The table lists 13 crystals of space group P6_3/mmc that contain carbon with their volume per atom, density of states near the Fermi level and density, all calculated with LAK in VASP.

| crystal | volume per atom (Å³) | DOS within 0.2 eV of the Fermi level (states/eV per atom) | density (g/cm³) |
|---|---|---|---|
| TaC | 13.4 | 0.40 | 12.0 |
| AlC | 11.4 | 0.52 | 2.8 |
| V2PC | 11.2 | 0.41 | 5.3 |
| NbC | 13.7 | 0.44 | 6.3 |
| Hf2InC | 18.1 | 0.23 | 11.1 |
| GaC | 12.9 | 0.36 | 5.2 |
| V2InC | 13.7 | 0.66 | 6.9 |
| Nb2InC | 16.4 | 0.44 | 7.9 |
| Cr2AlC | 11.1 | 0.66 | 5.3 |
| VC | 10.8 | 0.66 | 4.8 |
| Ta2PC | 13.8 | 0.29 | 12.2 |
| Nb2PC | 14.0 | 0.33 | 6.8 |
| Ta2InC | 16.0 | 0.40 | 12.7 |

The volume per atom ranges from 10.8 Å³ for VC up to 18.1 Å³ for Hf2InC. In most cases a crystal whose volume per atom is larger than another's also has a density that is higher.

This does not hold for Nb2PC against TaC. With 14.0 Å³ its volume per atom is larger than the 13.4 Å³ of TaC, but its density is lower: 6.8 g/cm³ compared with 12.0 g/cm³. To get the density, divide the mean atomic mass (in u) by the volume per atom (in Å³) and multiply by 1.6605. The result is in g/cm³. A similar volume per atom does not mean a similar density: NbC and Ta2PC have volumes per atom of 13.7 Å³ and 13.8 Å³ but densities of 6.3 g/cm³ and 12.2 g/cm³.